Band gap, density and volume per atom of crystals that contain bromine from calculation

For 7 crystals that contain bromine, the band gap, density and volume per atom listed here were calculated with PBEsol, using GPAW. The mean atomic mass is given by the chemical formula alone and was not calculated.

```
crystal,structure,band gap (eV),mean atomic mass (u),density (g/cm³),volume per atom (Å³)
Au5Br2Cl3,Immm,0.00,125.1,9.7,21.469
CuAgBr2,P-4m2,0.33,82.8,5.4,25.291
Cs2OsBr3Cl3,Fmm2,0.00,89.1,4.8,30.943
K2PtBr4,P4/mmm,1.38,84.7,4.2,33.106
Rb2AgBiBr6,P4/mmm,0.00,96.7,4.5,35.676
PbBr2,rutile,2.33,122.3,5.4,37.337
PbBr2,P4_2/mnm,2.34,122.3,5.4,37.365
```

Where the volume per atom is larger, the band gap is usually larger too. One exception is Rb2AgBiBr6: its volume per atom is larger than that of CuAgBr2 (35.676 Å³ against 25.291 Å³), yet its band gap, 0.00 eV, is smaller than that of CuAgBr2, 0.33 eV.